Crystals of space group P2_1/m and their calculated minimum direct gaps

The table below lists the minimum direct gaps of 11 crystals of space group P2_1/m, calculated with PBEsol in GPAW. The calculations were performed on crystal structures that had first been relaxed with PBE. It should be kept in mind that the mean atomic mass follows from the formula and is therefore not an outcome of the calculations.

| crystal | minimum direct gap (eV) | mean atomic mass (u) |
|---|---|---|
| GeSn2Te2Se | 0.194 | 107.37 |
| ZrHfSe4 | 0.685 | 97.60 |
| BaTeCNCl | 2.652 | 65.28 |
| HfSnO4 | 2.640 | 60.20 |
| ZrHfO4 | 4.263 | 55.62 |
| TaNbO5 | 2.063 | 50.55 |
| HfTiO4 | 3.396 | 48.39 |
| BaCSNCl | 4.114 | 46.17 |
| BaCNClO | 5.242 | 42.96 |
| Si2GeN4 | 3.579 | 26.40 |
| CaMgH4 | 2.964 | 11.40 |

The minimum direct gap ranges from 0.194 eV for GeSn2Te2Se to 5.242 eV for BaCNClO. The minimum direct gap and the mean atomic mass tend to move in opposite directions: crystals with a larger minimum direct gap mostly show a lower mean atomic mass.

The tendency does not hold for ZrHfO4 and CaMgH4. The minimum direct gap is 4.263 eV for ZrHfO4 and 2.964 eV for CaMgH4, but the mean atomic mass of ZrHfO4, 55.62 u, is higher than the 11.40 u of CaMgH4. A further exception is found for BaTeCNCl and TaNbO5. Although BaTeCNCl has the larger minimum direct gap (2.652 eV against 2.063 eV), its mean atomic mass of 65.28 u is higher than that of TaNbO5, which is 50.55 u. Averaged over the 4 crystals that contain nitrogen, the minimum direct gap is 3.897 eV. For the others, the mean is 2.315 eV.